## Films that contain carbon: surface energy and net spin moment per atom

Here are 16 films that contain carbon with their surface energy and net spin moment per atom. Every value comes from a PBEsol calculation in VASP 6.6.1.

| crystal | crystal structure | film | surface energy (J/m²) | net moment per atom (μB) |
|---|---|---|---|---|
| VC(11-20) | WC type | 5.6 Å | 2.808 | 0.02 |
| Zr2VCN2(010) | Imm2 | 6.7 Å | 1.366 | 0.06 |
| NbVC2(11-20) | P-6m2 | 5.9 Å | 2.649 | 0.06 |
| TiCrCN(11-20) | R3m | 8.9 Å | 2.584 | 0.10 |
| CeNi2B2C(100) | I4/mmm | 5.4 Å | 2.301 | 0.11 |
| NbCrC(100) | P4/nmm | 6.2 Å | 3.498 | 0.14 |
| Ti2V2CN(100) | C2/m | 6.8 Å | 2.708 | 0.16 |
| V2C(11-20) | CdI2 type | 7.2 Å | 3.669 | 0.16 |
| Hf2CrCN2(11-20) | P3m1 | 4.8 Å | 3.204 | 0.22 |
| ThFe2SiC(100) | Cmcm | 7.7 Å | 2.532 | 0.26 |
| PrNi2B2C(100) | I4/mmm | 3.6 Å | 2.183 | 0.34 |
| Co2C(001) | Pnnm | 5.7 Å | 3.079 | 0.39 |
| Nb2CrCN2(001) | Immm | 4.6 Å | 2.317 | 0.43 |
| MnCoTeC(100) | Pmn2_1 | 4.4 Å | 1.498 | 0.58 |
| Fe2C(001) | Pnnm | 5.6 Å | 2.960 | 1.21 |
| GdC2(110) | I4/mmm | 10.4 Å | 0.748 | 2.31 |

Sorting by surface energy does not put the net spin moment per atom in any recognisable order. The net spin moment per atom spans from VC(11-20), at 0.02 μB, to GdC2(110), at 2.31 μB.